# Calculated mean nearest-neighbour distance, minimum optical phonon frequency and bulk modulus for crystals of space group Cm that contain tellurium

Listed here are 12 crystals of space group Cm that contain tellurium together with their mean nearest-neighbour distance, minimum optical phonon frequency and bulk modulus, each obtained from a Stillinger-Weber calculation in LAMMPS.

| crystal | mean nearest-neighbour distance (Å) | min. optical phonon at Γ (cm⁻¹) | bulk modulus (GPa) |
|---|---|---|---|
| Zn3TeSeS | 2.434 | 91 | 82 |
| Zn3HgTe2SeS | 2.489 | 77 | 68 |
| Zn5HgTe5S | 2.566 | 45 | 63 |
| Cd3HgTeS3 | 2.563 | 60 | 57 |
| Cd4TeSeS2 | 2.580 | 70 | 54 |
| Zn5Cd5Te8S2 | 2.615 | 33 | 52 |
| Zn5HgTe6 | 2.652 | 53 | 52 |
| Hg4TeSe3 | 2.654 | 42 | 49 |
| ZnCd6Te6Se | 2.710 | 48 | 45 |
| Cd3Hg3Te5Se | 2.746 | 37 | 44 |
| Cd7HgTe8 | 2.803 | 49 | 43 |
| Cd4HgTe5 | 2.802 | 47 | 43 |

On the whole, the mean nearest-neighbour distance runs against the bulk modulus. Where the bulk modulus is higher, the mean nearest-neighbour distance is usually smaller. Among the crystals that break the pattern are Zn5HgTe5S and Cd3HgTeS3, where a higher bulk modulus for Zn5HgTe5S (63 GPa against 57 GPa) goes with a larger mean nearest-neighbour distance (2.566 Å against 2.563 Å). No crystal here exceeds Cd7HgTe8 in mean nearest-neighbour distance, and none falls below Zn3TeSeS, whose value of 2.434 Å compares with 2.803 Å for Cd7HgTe8.